Crystals that contain sodium: density of states near the Fermi level and volume per atom

This table gives the density of states near the Fermi level and volume per atom of 20 crystals that contain sodium. The figures were calculated, using PBEsol within CP2K 2026.2.

| crystal | structure | DOS within 0.2 eV of the Fermi level (states/eV per atom) | volume per atom (Å³) |
|---|---|---|---|
| NaTiS2 | R-3m | 0.61 | 17.76 |
| NaLiTa2Se6 | Cmmm | 0.24 | 23.10 |
| NaCdO2 | R-3m | 1.39 | 13.02 |
| Na6SiTe | Pmmm | 0.27 | 37.82 |
| Na2ReMoO6 | R-3 | 0.25 | 11.46 |
| NaBi | P4/mmm | 0.36 | 28.68 |
| NaHgBr3 | cubic perovskite | 0.16 | 33.45 |
| NaHg | CsCl type | 0.39 | 23.68 |
| Na5Sr2Bi3 | I4/mmm | 0.03 | 35.61 |
| Na2Ta2P3Cl3 | Amm2 | 0.42 | 20.20 |
| NaLaTa2O6 | Fm-3m | 0.26 | 12.57 |
| NaSbP2 | Fd-3m | 0.87 | 47.55 |
| NaLiTa2S6 | Cmmm | 0.20 | 19.85 |
| Na2AgSn | F-43m | 0.37 | 22.48 |
| NaAu2 | cubic Laves | 0.22 | 19.78 |
| NaTa2BiO6 | Fm-3m | 0.34 | 12.69 |
| NaP | P4/mmm | 0.26 | 17.16 |
| NaLaPb2O6 | P4/mmm | 0.20 | 15.29 |
| Na2HgSn | F-43m | 0.19 | 24.43 |
| NaWO3 | cubic perovskite | 0.19 | 11.57 |

The density of states near the Fermi level ranges from 0.03 states/eV per atom for Na5Sr2Bi3 up to 1.39 states/eV per atom for NaCdO2. The volume per atom and the density of states near the Fermi level show no obvious connection across these crystals.